**Computed band gap, mean nearest-neighbour distance and density of selected crystals that contain sodium**

Listed below are the calculated band gap, mean nearest-neighbour distance and density of 6 crystals that contain sodium. The calculations were done with r2SCAN+rVV10 in VASP. The mean atomic mass in the table is not a result of the calculations. It follows directly from the chemical formula.

```
crystal	structure	band gap (eV)	mean nearest-neighbour distance (Å)	mean atomic mass (u)	density (g/cm³)
NaPb3	P4/mmm	0.000	3.3929	161	9.4
NaLaSn2O6	P4/mmm	2.505	2.1679	50	6.3
Na2TaNbO6	R3	3.245	2.0087	42	5.8
NaCrO2	C2/m	2.590	2.0890	27	4.4
Na2ClF	P4/mmm	6.192	2.5751	25	2.4
NaF	P6_3/mmc	6.303	2.2150	21	2.4
```

Looking down the table, one sees that the density mostly follows the mean atomic mass: crystals with a higher mean atomic mass usually have a higher density.